Formation energy, lattice parameter c, density and effective hole mass of crystals of space group I-42d

We calculated the formation energy, lattice parameter c, density and effective hole mass of 15 crystals of space group I-42d. The method was PBEsol, and the runs were done in SIESTA 5.4.2.

```
crystal  formation energy (eV/atom)   c (Å)  density (g/cm³)  hole mass (mₑ)
Ga2SiSe                     −0.2416  11.554              4.4             0.2
SrSiAs2                     −0.6685   7.886              4.4             0.2
CaSiAs2                     −0.5978   8.046              3.8             0.3
MgSnN2                      −0.5615   9.619              5.0             0.3
GaCuS2                      −0.6724  10.561              4.4             0.4
LiGaSe2                     −0.9126  10.936              4.2             0.4
AlAuS2                      −0.6043  10.617              5.8             0.5
LiGaS2                      −1.0671  10.341              2.9             0.6
NaGaS2                      −1.0730   8.858              2.9             0.6
LiAlS2                      −1.3086  10.184              2.1             0.7
KGaS2                       −1.1566   8.244              2.9             0.7
TiCdN2                      −0.9784   9.187              5.7             0.9
TiZnN2                      −1.1724   9.120              4.9             1.0
CaTiN2                      −1.6953   7.673              3.4             1.0
MgSiN2                      −1.4036   7.983              3.1             1.4
```

Now compare the formation energy with the effective hole mass. Crystals whose formation energy is higher mostly have a smaller effective hole mass. This is a tendency, not a strict rule. Not every pair follows this. For CaSiAs2, the formation energy is −0.5978 eV/atom, above the −0.6685 eV/atom of SrSiAs2. But the effective hole mass of CaSiAs2 is 0.3 mₑ, which is larger than the 0.2 mₑ of SrSiAs2.